**Density of states at the Fermi level and net spin moment per atom for a set of crystals that contain nickel**

This table covers 6 crystals that contain nickel. For each, it gives the density of states at the Fermi level and net spin moment per atom, calculated with LDA in VASP.

```
crystal          DOS at the Fermi level (states/eV per atom)  net moment per atom (μB)
CoNiCuPt (Pmmm)                                          1.5                       0.6
Fe3NiC (Pm-3m)                                           1.0                       1.2
FeCoNiPt (Pmmm)                                          0.8                       1.3
MnCoNiPt (Pmmm)                                          1.1                       1.0
FeNi (P4/mmm)                                            0.7                       1.5
Fe3NiP (Pm-3m)                                           1.6                       1.0
```

The largest net spin moment per atom in the table belongs to FeNi (1.5 μB). The smallest net spin moment per atom belongs to CoNiCuPt (0.6 μB). Net spin moment per atom and density of states at the Fermi level mostly run in opposite directions. A larger net spin moment per atom usually comes with a lower density of states at the Fermi level. An exception is Fe3NiP. Its net spin moment per atom of 1.0 μB is larger than the 0.6 μB of CoNiCuPt. Its density of states at the Fermi level of 1.6 states/eV per atom is higher than the 1.5 states/eV per atom of CoNiCuPt. The mean net spin moment per atom is 1.0 μB among the 3 crystals that contain platinum and 1.2 μB among the remaining ones.